What follows are the calculated band gaps of 7 crystals that contain strontium. The method was rSCAN, and the program was Quantum ESPRESSO 7.5. A separate method, r2SCAN, was used to relax the structures first. Unlike the other columns, the mean atomic mass is not a calculated value. It is read off the formula.

| crystal | band gap (eV) | mean atomic mass (u) |
|---|---|---|
| BaSrHf2O6 (P4/mmm) | 3.97 | 68 |
| RbSrCl3 (P4/mbm) | 5.47 | 56 |
| Sr2S3 (I4_1md) | 1.59 | 54 |
| BaSrZr2O6 (P4/mmm) | 3.83 | 50 |
| SrSi2 (P4_332) | 0.00 | 48 |
| BaSrTi2O6 (P4/mmm) | 2.31 | 42 |
| SrVN2 (P2_1/c) | 0.41 | 42 |

Of all the crystals here, RbSrCl3 has the largest band gap, at 5.47 eV. SrSi2 has the smallest, at 0.00 eV. As a rule, the mean atomic mass is higher where the band gap is larger. Compare BaSrTi2O6 with SrSi2. The band gap is 2.31 eV for BaSrTi2O6 and 0.00 eV for SrSi2. The mean atomic mass is 42 u for BaSrTi2O6 and 48 u for SrSi2. So BaSrTi2O6 has the larger band gap but the lower mean atomic mass.